### Computed maximum gap near the Fermi level, change in volume per atom and distance to the site's neighbours for point defects in crystals that contain selenium

Here we have 16 point defects in crystals that contain selenium. For each one, the maximum gap near the Fermi level, change in volume per atom and distance to the site's neighbours were calculated with PBEsol in VASP.

| crystal | crystal structure | defect | max. gap near the Fermi level (eV) | change in volume (%) | mean distance to neighbours (Å) |
|---|---|---|---|---|---|
| Mg3TeSeS | Imm2 | Br-doped, cell of 30 atoms | 1.7 | 2.79 | 2.80 |
| ZnCdSeS | Pmm2 | Cl-doped, cell of 32 atoms | 0.9 | 2.22 | 2.69 |
| Mg2Hg2SeS3 | Fmm2 | Sb-doped, cell of 32 atoms | 0.2 | 2.17 | 2.74 |
| MgCd5TeSe5 | Cm | Sb-doped, cell of 36 atoms | 0.9 | 1.70 | 2.85 |
| Zn3SeS2 | Imm2 | Cd-doped, cell of 30 atoms | 1.6 | 1.62 | 2.54 |
| Cd4TeSeS2 | I-42m | I-doped, cell of 32 atoms | 0.5 | 1.45 | 2.98 |
| MnSe | rock salt | Te-doped, cell of 28 atoms | 0.3 | 1.40 | 2.80 |
| Zn2TeSe | P-4m2 | Ga-doped, cell of 32 atoms | 0.6 | 1.08 | 2.64 |
| Mg8Se5S3 | R3m | 11.1% As | 1.7 | 0.75 | 2.61 |
| ZnHgSiSe4 | I-4 | Al-doped, cell of 35 atoms | 1.0 | 0.38 | 2.41 |
| Zn3CdSeS3 | Pm | As-doped, +1% biaxial strain in the (001) plane, cell of 32 atoms | 1.2 | 0.00 | 2.42 |
| Cd4Se3S | Pm | 8.33% As | 0.4 | -0.20 | 2.58 |
| La3CuGeSe7 | P6_3 | As-doped, cell of 24 atoms | 1.0 | -0.35 | 2.33 |
| MgSe | wurtzite | 6.25% S | 2.6 | -0.93 | 2.47 |
| MgHgSe2 | R3m | P-doped, cell of 28 atoms | 0.3 | -0.96 | 2.46 |
| Ba3SeS2 | P-6m2 | 16.7% La | 1.3 | -4.38 | 3.01 |

Now compare the maximum gap near the Fermi level with the distance to the site's neighbours. In this table there is no clear relation between them. Group the crystals. The 3 that contain mercury have a mean maximum gap near the Fermi level of 0.5 eV. The remaining ones have a mean of 1.1 eV.